The maximum zone-centre phonon frequency without LO shift, density of states near the Fermi level and density of crystals of space group Fm-3m from calculation

I ran PBE calculations in the unnamed plane-wave code for 6 crystals of space group Fm-3m, and the table gives their maximum zone-centre phonon frequency without LO shift, density of states near the Fermi level and density.

| crystal | max. phonon at Γ, no LO shift (cm⁻¹) | DOS within 0.2 eV of the Fermi level (states/eV per atom) | density (g/cm³) |
|---|---|---|---|
| LiOsPb2O6 | 758 | 0.326 | 9.245 |
| LiOsSn2O6 | 771 | 0.311 | 7.174 |
| LiOsGe2O6 | 808 | 0.301 | 6.362 |
| Sr2MgBiO6 | 677 | 0.598 | 5.946 |
| Ca2LiOsO6 | 810 | 0.433 | 5.393 |
| CaLaAl2O6 | 755 | 0.501 | 5.037 |

The density of states near the Fermi level is highest for Sr2MgBiO6 (0.598 states/eV per atom) and lowest for LiOsGe2O6 (0.301 states/eV per atom). Where the density of states near the Fermi level is higher, the maximum zone-centre phonon frequency without LO shift is mostly lower. An exception to this is Ca2LiOsO6. Its density of states near the Fermi level (0.433 states/eV per atom) is higher than that of LiOsSn2O6 (0.311 states/eV per atom), yet its maximum zone-centre phonon frequency without LO shift (810 cm⁻¹) is higher than the 771 cm⁻¹ of LiOsSn2O6. Along LiOsGe2O6 0.301 states/eV per atom, LiOsSn2O6 0.311 states/eV per atom, LiOsPb2O6 0.326 states/eV per atom, where one element moves down its group, the density of states near the Fermi level rises step by step.